## Density and mean nearest-neighbour distance for crystals of space group C2/m that contain selenium

The data set covers 9 crystals of space group C2/m that contain selenium. Their density and mean nearest-neighbour distance are computed values, from PET-MAD-S 1.6 calculations run in UPET. Please note that the mean atomic mass is fixed by the formula alone and is not one of the calculated quantities.

| crystal | density (g/cm³) | mean nearest-neighbour distance (Å) | mean atomic mass (u) |
|---|---|---|---|
| HfTi3Se8 | 5.782 | 2.517 | 79.5 |
| Nb5Se2S2 | 7.038 | 2.548 | 76.3 |
| MgPtSe2 | 7.446 | 2.551 | 94.3 |
| Ge7Se5S2 | 5.238 | 2.678 | 69.1 |
| Sc8TeSe7 | 5.139 | 2.718 | 65.0 |
| CdHg4Te3Se2 | 9.071 | 2.914 | 145.6 |
| Pb4TeSe3 | 7.996 | 3.119 | 149.2 |
| Pb5Te2Se3 | 7.985 | 3.121 | 152.8 |
| Pb2TeSe | 7.976 | 3.149 | 155.2 |

The largest mean nearest-neighbour distance in the table belongs to Pb2TeSe (3.149 Å), and the smallest to HfTi3Se8 (2.517 Å). Crystals with a higher mean atomic mass generally also have a larger mean nearest-neighbour distance, although the pattern is not without exceptions. The trend does not hold for HfTi3Se8 and Sc8TeSe7. Although HfTi3Se8 has the higher mean atomic mass of the two (79.5 u versus 65.0 u), its mean nearest-neighbour distance of 2.517 Å is smaller than that of Sc8TeSe7 (2.718 Å).